For 9 crystals of space group P4/mmm, the formation energy, transverse speed of sound, net spin moment per atom and elastic constant C33 were computed at the PBEsol level with the unnamed plane-wave code. The results are collected in the table.

```
crystal	formation energy (eV/atom)	transverse speed of sound (km/s)	net moment per atom (μB)	C33 (GPa)
Ba2NbFeO6	-2.594	3.659	0.39	157.54
Ba2TiRuO6	-2.558	3.863	0.03	329.16
TiFePb2O6	-1.777	3.214	0.34	298.52
ZrNbV2N4	-1.257	4.659	0.11	607.19
ZrCrCN	-0.698	4.867	0.53	447.95
FeNi	-0.054	3.446	1.58	340.86
VAu3	-0.042	1.633	0.00	211.44
Co2AuSn	0.092	2.443	0.30	224.17
Ag2PtIr	0.335	1.761	0.08	229.58
```

- Of all entries, the transverse speed of sound is highest for ZrCrCN (4.867 km/s) and lowest for VAu3 (1.633 km/s).
- The elastic constant C33 is mostly higher where the transverse speed of sound is higher.
- An exception is formed by Ba2NbFeO6 and Ag2PtIr: the transverse speed of sound of Ba2NbFeO6 (3.659 km/s) is higher than that of Ag2PtIr (1.761 km/s), yet its elastic constant C33 (157.54 GPa) is lower than that of Ag2PtIr (229.58 GPa).

Whether each of these crystals can actually be made is not shown by such calculations, and some are known only on paper.